## A table of distance to the site's neighbours and change in volume per atom for point defects in crystals that contain cobalt

Using GPAW 26.7.0 with PBEsol, the distance to the site's neighbours and change in volume per atom of 20 point defects in crystals that contain cobalt were calculated, and they are listed in the following table.

| crystal | crystal structure | defect | mean distance to neighbours (Å) | change in volume (%) |
|---|---|---|---|---|
| Fe5Co4Pd | P4/mmm | 25% Ru | 2.5610 | 1.50 |
| Ti2CoAuGe2 | Pmn2_1 | Zn-doped, cell of 24 atoms | 2.7357 | -1.21 |
| TiTa2Co9 | P3m1 | 11.1% Ru | 2.3859 | 2.04 |
| Ti2NbCo9 | Cmmm | 5.56% Ni | 2.5180 | 0.12 |
| V3Co | Pm-3n | 25% Ga | 2.6299 | 2.23 |
| Al4CoPtRu2 | P4/mmm | Fe-doped, cell of 32 atoms | 2.5099 | -0.80 |
| La2In8Co | P4/mmm | 12.5% Pb | 3.3410 | 1.61 |
| CaCo2As2 | I4/mmm | 10% Cu | 2.3761 | 0.79 |
| NbCo4W | F-43m | V-doped, cell of 24 atoms | 2.7523 | -0.53 |
| Co2Ir | P-3m1 | 25% Ni, −0.8% biaxial strain in the (0001) plane | 2.5568 | -1.28 |
| CsCoCl3 | P6_3/mmc | Ag-doped, cell of 30 atoms | 2.6539 | 2.59 |
| Co3NiSi8 | Cmmm | 12.5% Ge | 2.3499 | 1.80 |
| LiCo6P4 | P-6m2 | 25% Te | 2.4558 | 9.39 |
| CoNiSi4 | R-3m | 6.25% Ge | 2.3537 | 1.01 |
| Fe5Co2NiPt2 | P4/mmm | 20% Ag | 2.7610 | 4.08 |
| NbCo2 | cubic Laves | W-doped, cell of 24 atoms | 2.7622 | -0.55 |
| Al3Co | Cu3Au type | 25% Ni | 2.6790 | 0.70 |
| CoF2 | P4_2/mnm | In-doped, cell of 24 atoms | 2.0881 | 3.81 |
| Co4Si3Ge | R3 | Fe-doped, cell of 32 atoms | 2.5426 | 0.13 |
| CoIrSi4 | R-3m | Au-doped, cell of 24 atoms | 2.5404 | 1.62 |

The distance to the site's neighbours of La2In8Co with 12.5% Pb, 3.3410 Å, is the largest value in the table, and that of In-doped CoF2, 2.0881 Å, is the smallest. Comparing the distance to the site's neighbours with the change in volume per atom across the table reveals no clear pattern.